Listed here are 13 crystals that contain nitrogen with their density, band gap and mean nearest-neighbour distance. The values were calculated with r2SCAN+rVV10, using VASP 6.6.1. The mean atomic mass is not a calculated result but follows directly from the formula.

```
crystal           mean atomic mass (u)  density (g/cm³)  band gap (eV)  mean nearest-neighbour distance (Å)
H4BrN (P-43m)                     16.3             2.58           4.83                                1.264
AlB5As2N4 (P3m1)                  23.9             3.62           0.00                                1.762
ScAl3N4 (Pm-3m)                   22.7             4.12           2.56                                2.093
AlN (rock salt)                   20.5             4.16           5.57                                2.015
Sc3AlN4 (Pm-3m)                   27.2             4.21           0.79                                2.207
V2SiS2N2 (P-6m2)                  31.7             4.58           0.00                                2.071
InBN2 (P-3m1)                     38.4             4.66           0.00                                1.823
In2BrN (P-6m2)                    80.9             5.18           0.00                                2.477
Sc2InBN4 (Cmmm)                   33.9             5.28           0.24                                2.034
Ga3In3Sb2N4 (Cm)                  71.1             6.59           0.00                                2.130
Fe4N (Pm-3m)                      47.5             7.24           0.00                                2.052
GaInN2 (P4/mmm)                   53.1             7.90           0.00                                2.228
NbN (I4_1md)                      53.5             8.21           0.50                                2.216
```

On the whole, the mean atomic mass is higher where the mean nearest-neighbour distance is larger. Compared with InBN2, ScAl3N4 has the larger mean nearest-neighbour distance (2.093 Å against 1.823 Å) and yet the lower mean atomic mass (22.7 u against 38.4 u). These calculations say nothing about whether each crystal can be prepared, and some of them exist only on paper.